**Volume per atom, density, maximum zone-centre phonon frequency without LO shift and minimum optical phonon frequency for a set of crystals that contain caesium**

This table holds calculated values of the volume per atom, density, maximum zone-centre phonon frequency without LO shift and minimum optical phonon frequency for 15 crystals that contain caesium, obtained with PET-MAD-S 1.6 in UPET.

```json
[
  {"crystal": "Cs3RbLi2In2F12", "structure": "R3m", "volume per atom (Å³)": 16.553, "density (g/cm³)": 4.8, "max. phonon at Γ, no LO shift (cm⁻¹)": 507.4, "min. optical phonon at Γ (cm⁻¹)": -63.9},
  {"crystal": "CsMg4AsN2", "structure": "P4/mmm", "volume per atom (Å³)": 19.933, "density (g/cm³)": 3.5, "max. phonon at Γ, no LO shift (cm⁻¹)": 475.0, "min. optical phonon at Γ (cm⁻¹)": 23.1},
  {"crystal": "CsTi2PC", "structure": "P4mm", "volume per atom (Å³)": 24.403, "density (g/cm³)": 3.7, "max. phonon at Γ, no LO shift (cm⁻¹)": 525.0, "min. optical phonon at Γ (cm⁻¹)": 62.9},
  {"crystal": "CsTlF2", "structure": "P4/mmm", "volume per atom (Å³)": 24.536, "density (g/cm³)": 6.3, "max. phonon at Γ, no LO shift (cm⁻¹)": 200.6, "min. optical phonon at Γ (cm⁻¹)": -143.3},
  {"crystal": "Cs2TeBrF6", "structure": "Fm-3m", "volume per atom (Å³)": 25.049, "density (g/cm³)": 3.9, "max. phonon at Γ, no LO shift (cm⁻¹)": 469.4, "min. optical phonon at Γ (cm⁻¹)": -72.5},
  {"crystal": "CsLiNb2Se6", "structure": "R32", "volume per atom (Å³)": 25.407, "density (g/cm³)": 5.2, "max. phonon at Γ, no LO shift (cm⁻¹)": 264.4, "min. optical phonon at Γ (cm⁻¹)": -107.5},
  {"crystal": "CsTiTlBr6", "structure": "P3m1", "volume per atom (Å³)": 33.561, "density (g/cm³)": 4.8, "max. phonon at Γ, no LO shift (cm⁻¹)": 247.5, "min. optical phonon at Γ (cm⁻¹)": 19.9},
  {"crystal": "Cs2HBr", "structure": "P4/mmm", "volume per atom (Å³)": 34.830, "density (g/cm³)": 4.1, "max. phonon at Γ, no LO shift (cm⁻¹)": 469.0, "min. optical phonon at Γ (cm⁻¹)": 31.1},
  {"crystal": "CsKCa2As2", "structure": "Pmmm", "volume per atom (Å³)": 38.343, "density (g/cm³)": 2.9, "max. phonon at Γ, no LO shift (cm⁻¹)": 208.5, "min. optical phonon at Γ (cm⁻¹)": 26.4},
  {"crystal": "Cs5RbBr6", "structure": "P2/m", "volume per atom (Å³)": 39.634, "density (g/cm³)": 4.3, "max. phonon at Γ, no LO shift (cm⁻¹)": 97.5, "min. optical phonon at Γ (cm⁻¹)": 33.8},
  {"crystal": "CsAsTe2", "structure": "P4/mbm", "volume per atom (Å³)": 39.717, "density (g/cm³)": 4.8, "max. phonon at Γ, no LO shift (cm⁻¹)": 191.3, "min. optical phonon at Γ (cm⁻¹)": -112.8},
  {"crystal": "Cs2Pb2I3F3", "structure": "Pmm2", "volume per atom (Å³)": 40.315, "density (g/cm³)": 4.6, "max. phonon at Γ, no LO shift (cm⁻¹)": 375.2, "min. optical phonon at Γ (cm⁻¹)": -77.9},
  {"crystal": "CsInTeSe", "structure": "Pmm2", "volume per atom (Å³)": 43.049, "density (g/cm³)": 4.4, "max. phonon at Γ, no LO shift (cm⁻¹)": 202.5, "min. optical phonon at Γ (cm⁻¹)": 25.5},
  {"crystal": "Cs2GeSnI6", "structure": "P4/mmm", "volume per atom (Å³)": 45.106, "density (g/cm³)": 4.5, "max. phonon at Γ, no LO shift (cm⁻¹)": 122.3, "min. optical phonon at Γ (cm⁻¹)": -98.7},
  {"crystal": "Cs2Pb2I3Br3", "structure": "Pmm2", "volume per atom (Å³)": 46.543, "density (g/cm³)": 4.6, "max. phonon at Γ, no LO shift (cm⁻¹)": 147.6, "min. optical phonon at Γ (cm⁻¹)": -26.3}
]
```

The table shows a general tendency for the density to decrease as the minimum optical phonon frequency increases, although not in every case. The tendency does not hold for CsTiTlBr6 and Cs2GeSnI6. With 19.9 cm⁻¹ against -98.7 cm⁻¹, CsTiTlBr6 has the higher minimum optical phonon frequency, yet its density is higher: 4.8 g/cm³ against 4.5 g/cm³. The density ranges from 2.9 g/cm³ for CsKCa2As2 to 6.3 g/cm³ for CsTlF2. The 3 crystals that contain arsenic have a mean density of 3.7 g/cm³, the others a mean of 4.6 g/cm³. We give imaginary frequencies with a negative sign in the table. A structure with such a frequency is not stable in the form shown.